# Fermi velocities of crystals that contain carbon

This table gives Fermi velocities for 10 crystals that contain carbon. They were computed in VASP at the rSCAN level. Before these calculations, all structures had been relaxed with PBEsol. Unlike the other columns, the mean atomic mass follows directly from each formula.

```
crystal  structure  mean atomic mass (u)  mean Fermi velocity (×10⁵ m/s)
TaWCN          R3m                    98                             7.1
SiSnPbC       P3m1                    92                             8.4
TaNbCN      P4/mmm                    75                             8.9
TaVCN          R3m                    64                             4.8
TaCrC2        R-3m                    64                             5.1
HfCrCN        P3m1                    64                             3.2
HfCrCN         R3m                    64                             4.0
HfVCN          R3m                    64                             4.2
V2SiC         R-3m                    35                             2.9
Si2GeC       P-4m2                    35                             5.0
```

The Fermi velocity and the mean atomic mass tend to rise together: a higher Fermi velocity usually goes with a higher mean atomic mass. Compare Si2GeC and HfCrCN (P3m1): the Fermi velocity is 5.0 ×10⁵ m/s for Si2GeC and 3.2 ×10⁵ m/s for HfCrCN (P3m1), while the mean atomic mass is 35 u and 64 u. So the crystal with the higher Fermi velocity here has the lower mean atomic mass. Another case runs against the trend: TaNbCN has a higher Fermi velocity than TaWCN (8.9 ×10⁵ m/s and 7.1 ×10⁵ m/s), but the mean atomic mass of TaNbCN is lower, with 75 u against 98 u. Of the crystals, 3 contain hafnium. Their mean Fermi velocity is 3.8 ×10⁵ m/s, compared with 6.0 ×10⁵ m/s for the remainder. TaNbCN has the highest Fermi velocity, 8.9 ×10⁵ m/s, while V2SiC has the lowest, 2.9 ×10⁵ m/s.

Some of these crystals exist only on paper. Calculations like these do not show whether they can be made.